To get a feel for how such data can be read, we start from a table of 14 crystals of space group Pmmm. Their formation energy, density and mean nearest-neighbour distance were calculated with PET-MAD-S 1.6 in UPET 0.3.1. The mean atomic mass in the table is not a result of the calculations. It follows directly from the chemical formula.

```
crystal,formation energy (eV/atom),mean atomic mass (u),density (g/cm³),mean nearest-neighbour distance (Å)
Na6CS,0.0400,23,1.440,2.578
Ge4SeS3,-0.1564,58,4.704,2.719
ZrTiV2Si4,-0.3482,44,5.080,2.563
ZrTi2TaSi4,-0.4200,60,6.350,2.615
SnPb3Te2Se2,-0.4992,144,7.485,3.158
HfTi2TaSi4,-0.4117,71,7.598,2.605
ZrPb3F10,-3.0531,64,7.649,2.331
HfTaV2Si4,-0.2508,72,8.099,2.531
La2In3Sn2Pb,-0.6100,133,8.155,3.336
ZrHfTa2Si4,-0.3310,93,9.198,2.610
ZrHf7Si8,-0.4579,98,9.202,2.690
Zr2HfTaGe4,-0.4066,104,9.471,2.715
Ta4Si3Ge,-0.1687,110,11.388,2.552
Cu3Pt,-0.1019,96,12.711,2.543
```

As a rule of thumb for this table, a higher mean atomic mass mostly comes with a higher density, even if not every pair of crystals follows it. An exception can be found in SnPb3Te2Se2 and ZrHfTa2Si4. With 144 u, SnPb3Te2Se2 has a higher mean atomic mass than ZrHfTa2Si4 with 93 u, yet its density (7.485 g/cm³) is lower than the density of ZrHfTa2Si4 (9.198 g/cm³). Comparing SnPb3Te2Se2 and ZrHfTa2Si4, we find that SnPb3Te2Se2 has the heavier atoms but still the lower density. Density is the mean atomic mass divided by the volume per atom, and the volume per atom of SnPb3Te2Se2 is 31.987 Å³, compared with 16.787 Å³ for ZrHfTa2Si4. That difference in volume explains the result. Another case worth looking at is La2In3Sn2Pb, whose mean atomic mass of 133 u is higher than the 96 u of Cu3Pt, while its density of 8.155 g/cm³ is nevertheless lower than the 12.711 g/cm³ we find for Cu3Pt. The atoms of La2In3Sn2Pb weigh more than those of Cu3Pt, yet La2In3Sn2Pb is less dense. The explanation lies in the space they occupy: each atom of La2In3Sn2Pb has 27.157 Å³, while in Cu3Pt it has 12.597 Å³. Since density is mean atomic mass over volume per atom, the extra room outweighs the extra mass.